The minimum direct gaps in this table were calculated for 7 crystals that contain caesium with PBE+D3. The calculations were run in PySCF. The crystal structures had been relaxed with PBE before these calculations. The mean atomic mass is not a result of the calculations but follows directly from the formula.

```
crystal	structure	mean atomic mass (u)	minimum direct gap (eV)
Cs2SnI6	Fm-3m	127	0.159
Cs2InAuI6	Pmn2_1	134	0.338
Cs2InAuBr6	Pmn2_1	106	0.608
Cs2InAuCl6	Pmn2_1	79	0.928
Cs3KAg2Sb2	Pm	112	1.100
Cs2SnPbBr6	P4/mmm	107	1.190
CsBiF6	R-3	57	2.745
```

Crystals with a larger minimum direct gap mostly have a lower mean atomic mass. For Cs3KAg2Sb2 (minimum direct gap 1.100 eV, mean atomic mass 112 u) and Cs2InAuBr6 (minimum direct gap 0.608 eV, mean atomic mass 106 u), the tendency fails: the larger minimum direct gap belongs to Cs3KAg2Sb2, yet its mean atomic mass is higher. The minimum direct gap ranges from 0.159 eV for Cs2SnI6 to 2.745 eV for CsBiF6. The series Cs2InAuCl6 0.928 eV, Cs2InAuBr6 0.608 eV, Cs2InAuI6 0.338 eV replaces one element by the next heavier one in its group, and the minimum direct gap decreases each time.